Using UPET 0.3.1, the surface energy and mean nearest-neighbour distance were calculated at the PET-OMat-S level for 12 films that contain scandium, and the values are summarised in the following table.

\begin{tabular}{lrrrr}
\hline
crystal & crystal structure & film & surface energy (J/m²) & mean nearest-neighbour distance (Å) \\
\hline
ScZn2(001) & I4\_1/amd & 17.7 Å & 0.86 & 2.7140 \\
ScAuGe(110) & half-Heusler & 4.4 Å & 1.19 & 2.6430 \\
ScCu3(100) & I4/mmm & 7.9 Å & 1.35 & 2.6182 \\
Sc2Ni2Sn(100) & P4/mbm & 10.7 Å & 1.32 & 2.5945 \\
ScCoTe(110) & half-Heusler & 4.3 Å & 1.04 & 2.3543 \\
YScInN3(010) & Imm2 & 9.5 Å & 0.84 & 2.2764 \\
Sc5InN6(010) & C2/m & 14.5 Å & 2.61 & 2.1678 \\
YSc2N3(010) & C2/m & 9.9 Å & 2.04 & 2.1466 \\
Sc3GaIn2N6(010) & C2/m & 4.8 Å & 1.94 & 2.1425 \\
Sc2AlIn2N5(100) & C2/m & 4.6 Å & 2.14 & 2.0906 \\
ScVC2(11-20) & R-3m & 7.7 Å & 2.40 & 2.0548 \\
Sc3RuC4(100) & Immm & 6.6 Å & 1.49 & 1.8404 \\
\hline
\end{tabular}

- A higher surface energy is, on the whole, accompanied by a smaller mean nearest-neighbour distance.
- Sc5InN6(010) and Sc3RuC4(100) depart from this pattern: with 2.61 J/m² against 1.49 J/m², Sc5InN6(010) has the higher surface energy, yet its mean nearest-neighbour distance of 2.1678 Å is larger than the 1.8404 Å found for Sc3RuC4(100).
- At 2.7140 Å, the mean nearest-neighbour distance of ScZn2(001) is the largest in the set. The smallest value, 1.8404 Å, belongs to Sc3RuC4(100).